Band gaps of crystals that contain oxygen

I ran LDA calculations in FLEUR for 13 crystals that contain oxygen, and the table gives the resulting band gaps. I used structures that had been relaxed beforehand with PBEsol. The mean atomic mass was derived from the formula rather than from the runs.

| crystal | band gap (eV) | mean atomic mass (u) |
|---|---|---|
| PbBiO3 (cubic perovskite) | 0.00 | 93 |
| OsO2 (rutile) | 0.00 | 74 |
| LaTaS2O2 (R-3m) | 0.00 | 69 |
| BaSn2PbO6 (P4/mmm) | 1.09 | 68 |
| NbInO2 (R-3m) | 0.00 | 60 |
| Cd2GeSnO6 (R3) | 0.84 | 51 |
| BaSrZr2O6 (Amm2) | 3.20 | 50 |
| Sr2HfTiO6 (P4/mmm) | 1.79 | 50 |
| NaLiTa2O6 (R3) | 3.28 | 49 |
| TiAl2PbO6 (P4/mmm) | 0.53 | 41 |
| LaYAl2O6 (P4/mmm) | 3.09 | 38 |
| ZrTiO4 (I-4m2) | 2.19 | 34 |
| NaScO2 (I4_1/amd) | 3.42 | 25 |

Crystals with a larger band gap mostly had a lower mean atomic mass. One exception was NaLiTa2O6: its band gap was larger than that of ZrTiO4 (3.28 eV against 2.19 eV), yet its mean atomic mass was higher (49 u against 34 u). Another exception was BaSrZr2O6. Its band gap of 3.20 eV was larger than the 0.53 eV of TiAl2PbO6, but its mean atomic mass, 50 u, was higher than the 41 u of TiAl2PbO6. Taking only the 3 crystals that contain lead, I got a mean band gap of 0.54 eV. The others gave a mean of 1.78 eV.

Band gaps calculated with LDA are usually smaller than measured ones. Whether all of these crystals can be made was not something the calculations could show, and a few exist only on paper.